Below you'll find 12 point defects in crystals that contain aluminium with their maximum gap near the Fermi level and maximum atomic spin moment. These are calculated values. The method was RPBE, run in SIESTA 5.4.2. I took structures that had already been relaxed with PBE.

| crystal | crystal structure | defect | max. gap near the Fermi level (eV) | max. spin moment of an atom (μB) |
|---|---|---|---|---|
| GaAlN2 | P3m1 | Cd-doped, cell of 36 atoms | 2.33 | 0.202 |
| AlGa2InO6 | R3 | Pb-doped, cell of 40 atoms | 1.21 | 0.223 |
| AlGaCu2O4 | P-3m1 | Ga vacancy, cell of 31 atoms | 1.36 | 0.296 |
| LaYAl2O6 | R32 | Y vacancy, cell of 39 atoms | 4.52 | 0.321 |
| AlInO3 | R32 | Al vacancy, cell of 39 atoms | 2.28 | 0.327 |
| Al4Te2SeS | Pm | As-doped, cell of 32 atoms | 1.16 | 0.498 |
| Al2InN3 | Cmc2_1 | 16.7% C | 1.66 | 0.529 |
| AlN | wurtzite | N interstitial, cell of 37 atoms | 2.08 | 0.583 |
| CdAl2O4 | spinel | Cu-doped, cell of 28 atoms | 2.21 | 0.594 |
| ScTa2AlO8 | Imm2 | N-doped, cell of 36 atoms | 1.91 | 0.595 |
| AlBN2 | Cm | Al vacancy (5-fold site), −0.5% biaxial strain in the (001) plane, cell of 31 atoms | 2.24 | 0.650 |
| AlGa5As6 | P3m1 | Ti-doped, cell of 36 atoms | 0.44 | 0.834 |

There is no clear link between maximum gap near the Fermi level and maximum atomic spin moment among these crystals. The Al vacancy in AlInO3 has a maximum gap near the Fermi level of 2.28 eV and the Al vacancy in AlBN2 one of 2.24 eV, nearly the same. The maximum atomic spin moment is 0.327 μB for the Al vacancy in AlInO3 but 0.650 μB for the Al vacancy in AlBN2.